**Calculated net spin moments per atom for crystals that contain oxygen**

We calculate the net spin moments per atom of 11 crystals that contain oxygen with AM05+U, running VASP, and collect the results in this table. The calculations start from structures already relaxed with PBE. The mean atomic mass does not come from the calculations. It follows directly from the formula.

```
crystal     structure  mean atomic mass (u)  net moment per atom (μB)
BiFeO3            R3c                 62.56                     1.000
CaTaFePbO6      F-43m                 58.01                     0.499
HfTiWMoO8        Pmmm                 52.84                     0.254
CaNbFePbO6      F-43m                 49.20                     0.500
Sr3Ru2O7       I4/mmm                 48.08                     0.317
CoNi2WO6           R3                 45.62                     0.300
Sc2TiBiO6         R32                 44.28                     0.078
KLaV2O6        P4/mmm                 37.59                     0.200
V3MoO8             Cm                 31.40                     0.417
CoNi2SO6           R3                 30.44                     0.300
MnFeC2O6          R-3                 23.08                     0.900
```

Knowing the mean atomic mass of a crystal here tells little about its net spin moment per atom. The table's largest net spin moment per atom belongs to BiFeO3 (1.000 μB), its smallest to Sc2TiBiO6 (0.078 μB). Averaged over the 4 crystals that contain iron, the net spin moment per atom comes to 0.725 μB. The other crystals give a mean of 0.267 μB.